Densities of states near the Fermi level across crystals of space group P3m1

The table lists densities of states near the Fermi level for 7 crystals of space group P3m1, calculated with WC in SIESTA 5.4.2. The underlying structures come from a prior relaxation with r2SCAN. The mean atomic mass column follows directly from each formula and was not calculated.

```
crystal	DOS within 0.2 eV of the Fermi level (states/eV per atom)	mean atomic mass (u)
V3Pd3Pt2Ge2	1.25	100.75
Ti3VAl2N2	0.54	34.57
Ti3NbAl2N2	0.46	39.81
Ti3TaAl2N2	0.44	50.82
HfTiNbN3	0.38	60.21
Ti2TaSiC4	0.35	44.10
Ta2VWN4	0.26	81.59
```

- The mean atomic mass varies without clear regard to the density of states near the Fermi level.
- The mean density of states near the Fermi level is 0.35 states/eV per atom for the 3 crystals that contain tantalum and 0.66 states/eV per atom for the remainder.
- Along Ti3VAl2N2 0.54 states/eV per atom, Ti3NbAl2N2 0.46 states/eV per atom, Ti3TaAl2N2 0.44 states/eV per atom, where only one element changes down its group, the density of states near the Fermi level falls at each step.
- V3Pd3Pt2Ge2 has the highest density of states near the Fermi level in the table, 1.25 states/eV per atom. The lowest density of states near the Fermi level, 0.26 states/eV per atom, belongs to Ta2VWN4.